A comparison of density and volume per atom among crystals that contain potassium

This screening covered 8 crystals that contain potassium. Their density and volume per atom were computed with PBE+D3(BJ) in VASP and are collected in the table. Unlike the other columns, the mean atomic mass comes from the formula alone, not from the calculations.

```
crystal               mean atomic mass (u)  density (g/cm³)  volume per atom (Å³)
KHg3O2 (Pmma)                       112.14            6.987                26.652
K2Te3 (Pnma)                         92.20            4.208                36.383
KInSn (half-Heusler)                 90.88            4.580                32.945
KTlSeO (Pmm2)                        84.61            5.105                27.524
K2SrH2Br2 (P4/mmm)                   46.81            2.476                31.391
KH (rock salt)                       20.05            1.527                21.806
KH2N (P4_2/ncm)                      13.78            1.833                12.487
KBH8O7 (P-1)                         10.00            1.762                 9.425
```

Of all the crystals in the table, K2Te3 has the largest volume per atom (36.383 Å³) and KBH8O7 has the smallest volume per atom (9.425 Å³). Sorting the table by volume per atom shows the mean atomic mass mostly increasing along with it. KInSn goes against the trend when set beside KHg3O2. Its volume per atom is larger, 32.945 Å³ against 26.652 Å³, while its mean atomic mass is lower, 90.88 u against 112.14 u.